15 crystals with the Heusler structure. Columns: lattice parameter a, density of states near the Fermi level and Fermi velocity. Values calculated with LDA, run in Quantum ESPRESSO 7.5. Mean atomic mass is not a calculated result. It follows from the formula.

<table>
<tr><th>crystal</th><th>a (Å)</th><th>mean atomic mass (u)</th><th>DOS within 0.2 eV of the Fermi level (states/eV per atom)</th><th>mean Fermi velocity (×10⁵ m/s)</th></tr>
<tr><td>AlCo2Ru</td><td>5.71</td><td>61.5</td><td>1.0</td><td>2.2</td></tr>
<tr><td>TiInRh2</td><td>6.20</td><td>92.1</td><td>0.9</td><td>2.5</td></tr>
<tr><td>TiGaNi2</td><td>5.75</td><td>58.7</td><td>0.8</td><td>2.9</td></tr>
<tr><td>MnCrGe2</td><td>5.81</td><td>63.0</td><td>0.8</td><td>3.1</td></tr>
<tr><td>ZrInNi2</td><td>6.16</td><td>80.9</td><td>0.8</td><td>3.4</td></tr>
<tr><td>AlRuMo2</td><td>6.12</td><td>80.0</td><td>1.2</td><td>3.5</td></tr>
<tr><td>TaAlNi2</td><td>5.87</td><td>81.3</td><td>0.6</td><td>3.6</td></tr>
<tr><td>TaInNi2</td><td>6.04</td><td>103.3</td><td>0.5</td><td>3.7</td></tr>
<tr><td>LiCo2Ge</td><td>5.46</td><td>49.4</td><td>0.6</td><td>3.9</td></tr>
<tr><td>YInPd2</td><td>6.62</td><td>104.1</td><td>0.5</td><td>6.7</td></tr>
<tr><td>LiPd2Ge</td><td>5.93</td><td>73.1</td><td>0.4</td><td>7.3</td></tr>
<tr><td>MgScAu2</td><td>6.53</td><td>115.8</td><td>0.5</td><td>7.5</td></tr>
<tr><td>YInAu2</td><td>6.81</td><td>149.4</td><td>0.4</td><td>8.4</td></tr>
<tr><td>InAuPd2</td><td>6.33</td><td>131.2</td><td>0.4</td><td>9.2</td></tr>
<tr><td>LiIn2Ir</td><td>6.37</td><td>107.2</td><td>0.3</td><td>9.3</td></tr>
</table>

Crystals with a higher density of states near the Fermi level mostly have a lower Fermi velocity. Counterexample: density of states near the Fermi level of AlRuMo2 is higher than that of TiGaNi2 (1.2 states/eV per atom, 0.8 states/eV per atom), yet the Fermi velocity of AlRuMo2 is higher (3.5 ×10⁵ m/s, 2.9 ×10⁵ m/s). Of all entries, LiIn2Ir has the highest Fermi velocity and AlCo2Ru the lowest (9.3 ×10⁵ m/s and 2.2 ×10⁵ m/s).